### Ionisation energy, band gap and electron affinity for a set of films that contain silicon

Below are the ionisation energy, band gap and electron affinity of 6 films that contain silicon. The values come from LDA calculations done in ABINIT 10.8.3, not from measurement.

```
crystal       crystal structure                              film  ionisation energy (eV)  band gap (eV)  electron affinity (eV)
Si3F(111)                     –   9 Å, H-capped, F at the surface                     6.6          0.741                   5.904
Si2GeN4(010)             P2_1/m                             5.9 Å                     6.5          1.609                   4.845
Si3Cl(111)                    –  9 Å, H-capped, Cl at the surface                     5.9          0.791                   5.063
Si3Br(111)                    –  9 Å, H-capped, Br at the surface                     5.5          0.730                   4.760
SiC(10-10)               P6_3mc                   5.3 Å, H-capped                     5.3          3.081                   2.179
Si3H(111)                     –   9 Å, H-capped, H at the surface                     5.0          0.996                   3.995
```

As a rule, the ionisation energy tends to be higher where the electron affinity is larger. Compare Si3Cl(111) and Si2GeN4(010): Si3Cl(111) has a larger electron affinity, 5.063 eV against 4.845 eV, and still its ionisation energy of 5.9 eV is lower than the 6.5 eV of Si2GeN4(010). The highest ionisation energy belongs to Si3F(111), at 6.6 eV. The lowest belongs to Si3H(111), at 5.0 eV.